Crystals that contain tantalum: Debye temperature, longitudinal speed of sound and mean nearest-neighbour distance

Listed below are 11 crystals that contain tantalum with their Debye temperature, longitudinal speed of sound and mean nearest-neighbour distance. The values were calculated in the unnamed plane-wave code at the r2SCAN level. The mean atomic mass was taken from the formula and was not calculated.

```
crystal          elastic Debye temperature (K)  longitudinal speed of sound (km/s)  mean nearest-neighbour distance (Å)  mean atomic mass (u)
TaPd (R-3m)                             277.41                               4.466                                2.846                 143.7
TiTaW2 (P4mm)                           282.45                               4.508                                2.746                 149.1
Ta6AlNi (Pm-3)                          322.96                               4.689                                2.617                 146.4
TaW3 (P4_2/mmc)                         320.63                               4.854                                2.623                 183.1
Ti3Ta3Al2 (R32)                         313.73                               4.895                                2.636                  92.6
TaNbMo2 (Cmmm)                          326.66                               5.291                                2.751                 116.4
Ta2Mo3 (R-3m)                           367.69                               5.421                                2.738                 129.9
TaIrO4 (Cmmm)                           354.20                               5.731                                1.997                  72.9
LiTaO3 (R3c)                            531.00                               5.882                                1.936                  47.2
TaN (WC type)                           617.62                               6.849                                2.226                  97.5
TaMo3N4 (P-6m2)                         715.71                               7.973                                2.171                  65.6
```

Crystals with a higher Debye temperature mostly had a higher longitudinal speed of sound as well. The tendency did not hold for Ta6AlNi and Ti3Ta3Al2. Ta6AlNi had a Debye temperature of 322.96 K and a longitudinal speed of sound of 4.689 km/s, while Ti3Ta3Al2 had 313.73 K and 4.895 km/s, so the higher Debye temperature came with the lower longitudinal speed of sound.